## Data brief: change in volume per atom and distance to the site's neighbours of point defects in crystals that contain niobium

The change in volume per atom and distance to the site's neighbours of 14 point defects in crystals that contain niobium were computed at the PBEsol level with SIESTA. The table below gives the results.

```
crystal     crystal structure                      defect  change in volume (%)  mean distance to neighbours (Å)
KNbO3                     R3m                       25% W                 −2.13                            1.943
Li2NbBiO6                 R-3  Ti-doped, cell of 40 atoms                 −0.61                            1.957
RbKNb2O6                 Amm2                     16.7% N                 21.42                            2.001
Ti2NbN3                  Pmmm                     8.33% C                  0.47                            2.112
ZrTa2Nb3N6               Amm2                     8.33% O                  0.33                            2.256
TaNb5N6                  Pmm2                      20% Hf                  1.32                            2.258
Hf2Ta2NbC5               R-3m                       20% B                  1.63                            2.275
TiTa2Nb2N5               C2/m                       20% O                  0.88                            2.294
ZrNbCN                    R3m                       25% S                  6.29                            2.485
Ba2LaNbO6                C2/m  Cl-doped, cell of 30 atoms                  3.31                            2.525
NbN                 NiAs type                       25% F                  8.36                            2.533
TaNbP2                   Imm2                    8.33% Si                  0.46                            2.542
Nb3Te                   Pm-3n                      25% Se                 −1.79                            2.891
HfNb2                   P-3m1                      25% Mn                 −5.09                            2.982
```

Of all entries, HfNb2 with 25% Mn gave the largest distance to the site's neighbours (2.982 Å) and KNbO3 with 25% W the smallest (1.943 Å). Across the entries, the distance to the site's neighbours and the change in volume per atom varied without a clear pattern between them. Averaged over the 4 crystals that contain oxygen, the distance to the site's neighbours was 2.107 Å, against 2.463 Å for the rest.